The table lists the elastic constant C13, volume per atom and shear modulus of 14 crystals of three elements, calculated with PET-OMat-S in UPET.

```
crystal,structure,C13 (GPa),volume per atom (Å³),shear modulus (GPa)
Cs3As2I9,P-3m1,2.71,46.132,3
ZnAl4Pd,I422,69.44,16.260,19
In2Pd2Bi,P3m1,64.45,22.396,19
Zn5Te4S,R3m,23.81,27.638,21
NiCu3Pt,P3m1,79.20,13.729,26
InNi4Sb,P-6m2,69.72,13.981,31
TiCrSb2,P-3m1,63.70,21.284,41
AlGa2Fe9,I4/mmm,111.74,11.834,42
GdGa8Ru4,I4/mmm,91.94,16.267,57
Mn3Co3Pt2,P4mm,119.58,13.160,71
Co4SiGe3,R3,97.94,12.072,80
CoCuPt,I4mm,147.91,12.955,82
Sc7InN8,R-3m,90.12,11.715,134
Ti2TaN3,R32,130.72,10.186,192
```

CoCuPt has the highest elastic constant C13 in the table, 147.91 GPa, and Cs3As2I9 the lowest, 2.71 GPa. The elastic constant C13 mostly falls as the volume per atom rises: a larger volume per atom tends to come with a lower elastic constant C13. The trend fails for Mn3Co3Pt2 against Sc7InN8. With the larger volume per atom (13.160 Å³ against 11.715 Å³), Mn3Co3Pt2 has the higher elastic constant C13 (119.58 GPa against 90.12 GPa). For the 3 crystals that contain cobalt, the elastic constant C13 averages 121.81 GPa. For the others it averages 72.50 GPa.